Static permittivity, shear modulus and electronic permittivity of crystals that contain aluminium

Below are static permittivity, shear modulus and electronic permittivity for 6 crystals that contain aluminium. The values were computed with PBEsol, using the unnamed code.

| crystal | structure | static relative permittivity | shear modulus (GPa) | electronic relative permittivity |
|---|---|---|---|---|
| Li2Al2TeSe3 | C2 | 8 | 15.80 | 5.5 |
| Al2Ga2SnO8 | C2/m | 10 | 74.59 | 3.6 |
| AlGaInP3 | Cm | 12 | 42.49 | 10.0 |
| Al3Ga3As4P2 | P1 | 13 | 43.67 | 10.7 |
| YScAlN3 | P3m1 | 13 | 122.46 | 6.5 |
| ScAlO3 | R3c | 16 | 103.33 | 4.2 |

YScAlN3 has the highest shear modulus in the table (122.46 GPa), Li2Al2TeSe3 the lowest (15.80 GPa). Crystals with a higher shear modulus mostly have a higher static permittivity as well. Against the tendency: shear modulus 74.59 GPa for Al2Ga2SnO8 and 42.49 GPa for AlGaInP3, static permittivity 10 and 12. The static permittivity of Al2Ga2SnO8 is thus lower despite its higher shear modulus.

Calculations of this kind do not determine which crystals can be made. Some of those listed exist only on paper.